Computed volume per atom, band gap and lattice parameter c for crystals with the wurtzite structure

Each row is one of 16 crystals with the wurtzite structure, and the columns give its volume per atom, band gap and lattice parameter c as calculated with rSCAN using VASP.

```
crystal  volume per atom (Å³)  band gap (eV)  c (Å)
BP                       11.6          1.211  5.283
ZnS                      19.5          2.779  6.238
PdTe                     26.4          0.000  7.699
SiSn                     27.3          0.428  7.006
BAs                      13.7          1.341  5.576
MgTe                     33.8          3.067  7.455
SiGe                     21.4          0.665  6.466
ZnTe                     28.6          1.794  7.099
GaN                      11.4          2.356  5.181
ZnO                      11.8          1.241  5.220
InSi                     26.8          0.000  7.642
BeO                       6.8          8.599  4.365
GaAs                     22.8          0.894  6.594
BN                        5.9          5.741  4.202
LaN                      21.8          1.459  5.849
MgO                      11.7          4.235  5.016
```

There is a clear tendency in the table. Crystals whose lattice parameter c is larger usually have a band gap that is smaller. One pair that goes against it is MgTe (lattice parameter c 7.455 Å, band gap 3.067 eV) and BP (lattice parameter c 5.283 Å, band gap 1.211 eV). MgTe has the larger lattice parameter c, yet its band gap is larger. ZnS and ZnO also break the trend. Of the two, ZnS has the larger lattice parameter c, 6.238 Å compared with 5.220 Å, yet its band gap, 2.779 eV, is larger than that of ZnO, 1.241 eV. Mean band gap: 4.692 eV for the 3 crystals that contain oxygen, 1.672 eV for all others. Here a step down the group does not always shift the band gap the same way: BN 5.741 eV, BP 1.211 eV, BAs 1.341 eV.